Computed transverse speed of sound, maximum zone-centre phonon frequency without LO shift and longitudinal speed of sound for a set of crystals that contain cobalt

The table holds transverse speed of sound, maximum zone-centre phonon frequency without LO shift and longitudinal speed of sound for 9 crystals that contain cobalt. The values come from PET-OMat-S calculations run in UPET.

| crystal | transverse speed of sound (km/s) | max. phonon at Γ, no LO shift (cm⁻¹) | longitudinal speed of sound (km/s) |
|---|---|---|---|
| ZrCoRuSi2 (I-4m2) | 3.6 | 490.2 | 6.512 |
| CaCoNiSi2 (I-4m2) | 3.5 | 359.6 | 6.243 |
| Co7Cu (Cmm2) | 3.0 | 278.0 | 5.637 |
| Co2NiPd (Pmm2) | 2.8 | 273.4 | 5.333 |
| Co2NiPd2 (R3m) | 2.7 | 270.6 | 5.303 |
| CoPtRu2Si8 (P2/m) | 2.4 | 369.0 | 5.748 |
| CoNiCuPt (Pmmm) | 2.4 | 235.1 | 4.634 |
| GdMgCo4 (F-43m) | 2.0 | 262.8 | 4.316 |
| CoNiTe2 (R-3m) | 1.5 | 149.1 | 3.639 |

The highest maximum zone-centre phonon frequency without LO shift in the table belongs to ZrCoRuSi2 (490.2 cm⁻¹), the lowest to CoNiTe2 (149.1 cm⁻¹). Where the maximum zone-centre phonon frequency without LO shift is higher, the longitudinal speed of sound is mostly higher too. CoPtRu2Si8 and CaCoNiSi2 do not fit. The maximum zone-centre phonon frequency without LO shift is higher for CoPtRu2Si8 (369.0 cm⁻¹ against 359.6 cm⁻¹), while the longitudinal speed of sound of CoPtRu2Si8 is lower (5.748 km/s against 6.243 km/s). The 3 crystals that contain silicon have a mean maximum zone-centre phonon frequency without LO shift of 406.3 cm⁻¹, the others one of 244.8 cm⁻¹.